Crystals of space group R-3m that contain silver and their calculated mean nearest-neighbour distance and lattice parameter c

The following table reports calculated mean nearest-neighbour distance and lattice parameter c for 6 crystals of space group R-3m that contain silver. The calculations were made with r2SCAN+D3(BJ), and VASP was used throughout.

```
crystal	mean nearest-neighbour distance (Å)	c (Å)
AlAgO2	1.96	18.329
GaAgO2	2.02	18.587
TlAgO2	2.12	19.189
LaAgO2	2.13	18.401
LiAgCl2	2.60	18.857
Ag	2.88	21.144
```

The largest lattice parameter c in the table belongs to Ag (21.144 Å). The smallest is that of AlAgO2 (18.329 Å). As a rule, the mean nearest-neighbour distance and the lattice parameter c rise together in this table, although individual crystals may depart from this. Compare LaAgO2 and GaAgO2: the mean nearest-neighbour distance is larger for LaAgO2 (2.13 Å against 2.02 Å), whereas the lattice parameter c of LaAgO2 is smaller (18.401 Å against 18.587 Å). This does not follow the tendency.